Below are calculated substitution energy and distance to the site's neighbours for 19 point defects in crystals that contain germanium. The method throughout is PET-MAD-S 1.6, and the code is UPET 0.3.1.

| crystal | crystal structure | defect | substitution energy (eV) | mean distance to neighbours (Å) |
|---|---|---|---|---|
| WGeO5 | Pmma | Nb-doped, cell of 28 atoms | −1.2 | 2.05 |
| Si11Ge | C2 | B-doped, cell of 36 atoms | 0.4 | 2.07 |
| Li2GePbS4 | I-42m | Al-doped, cell of 32 atoms | −1.4 | 2.24 |
| Si7Ge5 | Cm | Ga-doped, cell of 24 atoms | 0.1 | 2.39 |
| Si3Ge7 | Imm2 | P-doped, cell of 30 atoms | 0.3 | 2.40 |
| SiGe | wurtzite | As-doped, cell of 36 atoms | 0.2 | 2.44 |
| Si2Ge3 | Cm | As-doped, cell of 30 atoms | 0.3 | 2.47 |
| Si5Ge3C2 | Cm | Sb-doped, cell of 30 atoms | 1.3 | 2.49 |
| SiGe9 | R3m | In-doped, cell of 40 atoms | 0.6 | 2.55 |
| Si3GeSn | R3m | In-doped, cell of 30 atoms | 0.3 | 2.55 |
| Si6Ge | R3m | Sb-doped, cell of 42 atoms | 0.8 | 2.56 |
| Si2GeSn | P3m1 | As-doped, cell of 32 atoms | −0.2 | 2.58 |
| SrPd2Ge2 | I4/mmm | As-doped, cell of 25 atoms | −0.4 | 2.59 |
| SiGe2 | P3m1 | Sb-doped, cell of 24 atoms | 0.8 | 2.60 |
| Ru2SiGe | P4/mmm | Ga-doped, cell of 32 atoms | −0.7 | 2.61 |
| ThRu2Ge2 | I4/mmm | Sn-doped, cell of 25 atoms | 1.1 | 2.61 |
| Ge3Sn | R3m | As-doped, cell of 28 atoms | 0.0 | 2.62 |
| GaGeSbTe4 | – | Al-doped, sheet, cell of 28 atoms | −0.9 | 2.73 |
| V3Ge | Pm-3n | In-doped, cell of 32 atoms | 1.9 | 2.75 |

Do not look for a trend between the substitution energy and the distance to the site's neighbours here, because the table does not show one. Of all the entries, In-doped V3Ge has the highest substitution energy, at 1.9 eV, and Al-doped Li2GePbS4 has the lowest, at −1.4 eV. The defects are neutral, and their energies are for atoms exchanged with the pure elements.